With LDA in VASP 6.6.1, the Young's modulus, Fermi velocity and mean nearest-neighbour distance were calculated for 9 crystals with the rock-salt structure. The results are listed in the table.

```json
[
  {"crystal": "CdSe", "Young's modulus (GPa)": 86, "mean Fermi velocity (×10⁵ m/s)": 4.665, "mean nearest-neighbour distance (Å)": 2.7899},
  {"crystal": "ZrC", "Young's modulus (GPa)": 428, "mean Fermi velocity (×10⁵ m/s)": 5.611, "mean nearest-neighbour distance (Å)": 2.3241},
  {"crystal": "GeSn", "Young's modulus (GPa)": 60, "mean Fermi velocity (×10⁵ m/s)": 13.493, "mean nearest-neighbour distance (Å)": 2.8290},
  {"crystal": "TiAs", "Young's modulus (GPa)": 184, "mean Fermi velocity (×10⁵ m/s)": 4.499, "mean nearest-neighbour distance (Å)": 2.5426},
  {"crystal": "TiC", "Young's modulus (GPa)": 477, "mean Fermi velocity (×10⁵ m/s)": 5.472, "mean nearest-neighbour distance (Å)": 2.1327},
  {"crystal": "CeTe", "Young's modulus (GPa)": 73, "mean Fermi velocity (×10⁵ m/s)": 1.034, "mean nearest-neighbour distance (Å)": 3.0956},
  {"crystal": "ZrSi", "Young's modulus (GPa)": 135, "mean Fermi velocity (×10⁵ m/s)": 4.584, "mean nearest-neighbour distance (Å)": 2.6560},
  {"crystal": "VB", "Young's modulus (GPa)": 396, "mean Fermi velocity (×10⁵ m/s)": 4.427, "mean nearest-neighbour distance (Å)": 2.1067},
  {"crystal": "HfC", "Young's modulus (GPa)": 475, "mean Fermi velocity (×10⁵ m/s)": 5.867, "mean nearest-neighbour distance (Å)": 2.2893}
]
```

Of all entries, the Young's modulus of TiC is highest (477 GPa). That of GeSn is lowest (60 GPa). In most cases, a higher Young's modulus goes with a smaller mean nearest-neighbour distance. Exceptions may occur. Against this tendency, the mean nearest-neighbour distance of HfC (2.2893 Å) is larger than that of VB (2.1067 Å), although HfC has a higher Young's modulus (475 GPa against 396 GPa). For TiC 477 GPa, ZrC 428 GPa, HfC 475 GPa, a single element moves down its group. The Young's modulus does not follow a single direction. If only the 3 crystals that contain carbon are taken, the mean Young's modulus is 460 GPa. For the others, the mean is 156 GPa.